Computed volume per atom and bulk modulus of crystals of 5 elements

The following table reports calculated values of the volume per atom and bulk modulus for 9 crystals of 5 elements, obtained at the Stillinger-Weber level in LAMMPS.

| crystal | volume per atom (Å³) | bulk modulus (GPa) |
|---|---|---|
| Zn8Cd2TeSe4S5 (Pm) | 22.84 | 76.42 |
| ZnCd3TeSeS2 (Pm) | 26.25 | 60.66 |
| Cd2Hg2TeSeS2 (Amm2) | 27.71 | 54.64 |
| Zn4CdTe2Se2S (Cm) | 25.38 | 72.58 |
| Cd3Hg3TeSe2S3 (P31m) | 27.25 | 57.10 |
| ZnCd3Te2SeS (Pmm2) | 28.55 | 53.25 |
| Cd4Hg4Te3Se4S (R3m) | 29.72 | 48.65 |
| Zn2Cd2TeSe2S (Pmm2) | 25.78 | 63.49 |
| Zn3CdTeSe2S (Cm) | 24.66 | 69.07 |

- At one end of the range of volumes per atom stands Cd4Hg4Te3Se4S with 29.72 Å³, at the other Zn8Cd2TeSe4S5 with 22.84 Å³.
- On the whole, the bulk modulus and the volume per atom move in opposite directions: where the bulk modulus is higher, the volume per atom is usually smaller.
- One pair that goes against it is Zn4CdTe2Se2S and Zn3CdTeSe2S. Although Zn4CdTe2Se2S has the higher bulk modulus, 72.58 GPa compared with 69.07 GPa, its volume per atom of 25.38 Å³ is larger than the 24.66 Å³ of Zn3CdTeSe2S.
- A mean volume per atom of 25.58 Å³ is found for the 6 crystals that contain zinc, whereas the others reach an average of 28.23 Å³.